# The volume per atom and density of crystals of space group R-3m

For 12 crystals of space group R-3m, the volume per atom and density were calculated with PBE using VASP 6.6.1, and the results are collected in the table below. The mean atomic mass listed in the table is not a result of the calculations but follows directly from the chemical formula.

```
crystal,volume per atom (Å³),mean atomic mass (u),density (g/cm³)
B2P,10.4,17.53,2.802
ScAl3,18.0,31.48,2.899
Al3Si2F,18.9,26.02,2.288
CaZr3N2,20.6,56.96,4.590
Zr3Si2,21.1,65.97,5.199
LuY3O2,23.3,78.95,5.617
Ge5As,24.7,73.01,4.905
NaAu,27.0,109.98,6.769
Tl3S2,28.9,135.45,7.792
Zn2CdTe3,31.3,104.33,5.540
TiBr3,33.4,71.89,3.575
MgTe4,33.5,106.94,5.306
```

The mean atomic mass and the density tend to increase together: crystals with a higher mean atomic mass mostly show a higher density. The tendency does not hold for MgTe4 and LuY3O2. The mean atomic mass is 106.94 u for MgTe4 and 78.95 u for LuY3O2, but the density of MgTe4, 5.306 g/cm³, is lower than the 5.617 g/cm³ of LuY3O2.

It may appear surprising that MgTe4 is less dense than LuY3O2, given that its atoms are heavier. The explanation is that they take up more room (33.5 Å³ per atom against 23.3 Å³). As density is mean atomic mass over volume per atom, this is sufficient to account for the difference. Among these crystals, the density is highest for Tl3S2 (7.792 g/cm³) and lowest for Al3Si2F (2.288 g/cm³).